### Calculated volume per atom and density of crystals of space group P4/mmm

Here we compare 6 crystals of space group P4/mmm in terms of their volume per atom and density. The values were computed with PBE, using VASP 6.6.1.

| crystal | volume per atom (Å³) | density (g/cm³) |
|---|---|---|
| Sr2Ca | 53.0 | 2.25 |
| Tb2PbF | 29.3 | 7.70 |
| GaAs3 | 19.8 | 6.19 |
| ScSb2N3 | 16.6 | 5.53 |
| CrMoGe4 | 14.8 | 8.22 |
| HoHgF4 | 13.5 | 9.08 |

As a rule, crystals with a higher density tend to have a smaller volume per atom, though the tendency is not strict. A counterexample is provided by Tb2PbF and ScSb2N3. With a density of 7.70 g/cm³, Tb2PbF lies above ScSb2N3 at 5.53 g/cm³, but its volume per atom, at 29.3 Å³, is larger than the 16.6 Å³ found for ScSb2N3. Density is the mean atomic mass divided by the volume per atom. For Tb2PbF the larger volume is outweighed by the heavier atoms, with a mean mass of 136 u compared with 55 u for ScSb2N3, and so Tb2PbF is denser.